We ran r2SCAN calculations in VASP for 11 crystals that contain aluminium. The table shows the resulting minimum direct gaps. All calculations start from structures relaxed with PBEsol. The mean atomic mass is not a calculated result. It follows from the formula.

| crystal | mean atomic mass (u) | minimum direct gap (eV) |
|---|---|---|
| Al5InSb6 (P3m1) | 81.69 | 0.98 |
| Al2GaSb3 (I-4m2) | 81.49 | 1.06 |
| Al4SbAs2P (Pmm2) | 51.31 | 1.07 |
| AlB2Sb2As (P3m1) | 61.17 | 1.49 |
| NbAlPb2O6 (Amm2) | 63.03 | 1.62 |
| Al3GaInP5 (Imm2) | 42.04 | 1.75 |
| Li2AlInSe4 (I-4) | 58.95 | 2.78 |
| Lu2ScAlO6 (P-6m2) | 51.79 | 3.59 |
| ScAlIn2O6 (R3) | 39.76 | 3.68 |
| SrZrAl2O6 (R32) | 32.88 | 4.09 |
| AlGaO3 (R32) | 28.94 | 4.99 |

In this table, the minimum direct gap tends to drop as the mean atomic mass rises. Compare NbAlPb2O6 (mean atomic mass 63.03 u, minimum direct gap 1.62 eV) with Al4SbAs2P (mean atomic mass 51.31 u, minimum direct gap 1.07 eV). Here the crystal with the higher mean atomic mass has the larger minimum direct gap. Averaged over the 5 crystals that contain oxygen, the minimum direct gap is 3.59 eV. For the rest it is 1.52 eV. Al4SbAs2P has a mean atomic mass of 51.31 u and Lu2ScAlO6 one of 51.79 u. Their minimum direct gap values, 1.07 eV and 3.59 eV, lie well apart. Of all entries, AlGaO3 has the largest minimum direct gap, 4.99 eV. Al5InSb6 has the smallest one, 0.98 eV.